### Table of band gap and density for crystals of space group R-3m that contain sulfur

For 13 crystals of space group R-3m that contain sulfur, the band gap and density were calculated with r2SCAN using VASP 6.6.1. The results are given in the table.

| crystal | band gap (eV) | density (g/cm³) |
|---|---|---|
| Ge2TeS | 0.27 | 5.517 |
| AgBiS2 | 0.78 | 7.116 |
| RbIrS2 | 0.00 | 5.694 |
| MnS | 1.69 | 4.192 |
| Mg2TeS | 0.89 | 3.977 |
| ZrHfS4 | 0.25 | 5.690 |
| Sn2TeS | 0.00 | 5.885 |
| ZrSn3S8 | 0.99 | 4.094 |
| Sn5Se3S2 | 0.00 | 5.721 |
| HgSn3S4 | 0.00 | 6.048 |
| CdSn3S4 | 0.16 | 5.287 |
| MgS2 | 1.38 | 2.401 |
| Li4SeS | 3.49 | 2.309 |

For the 5 crystals that contain tin, the mean band gap is 0.23 eV. For the remaining crystals it is 1.09 eV. Crystals with a higher density tend to have a smaller band gap, although not without exception. Compared with RbIrS2, AgBiS2 has a higher density (7.116 g/cm³ against 5.694 g/cm³) and nevertheless a larger band gap (0.78 eV against 0.00 eV).